# Calculated band gaps for crystals of two elements

The band gaps shown for these 11 crystals of two elements come from PBE calculations run in FLEUR. The geometries used here had been relaxed with rVV10. The mean atomic mass is derived from the formula alone.

```
crystal            band gap (eV)  mean atomic mass (u)
PtSe2 (CdI2 type)          0.000                   118
WSe2 (P6_3/mmc)            0.966                   114
TaSe2 (CdI2 type)          0.000                   113
HfSe2 (CdI2 type)          0.452                   112
PbO (P4/nmm)               1.293                   112
CrTe2 (P-3m1)              0.000                   102
SnSe2 (CdI2 type)          0.228                    92
MoSe2 (P6_3/mmc)           0.846                    85
GeSe2 (CdI2 type)          0.000                    77
GeS (Pnma)                 1.318                    52
GeS (NiAs type)            0.000                    52
```

A near match in band gap (1.293 eV for PbO, 1.318 eV for GeS (Pnma)) comes with a clear gap in mean atomic mass (112 u against 52 u). The band gap and the mean atomic mass vary here without a clear connection.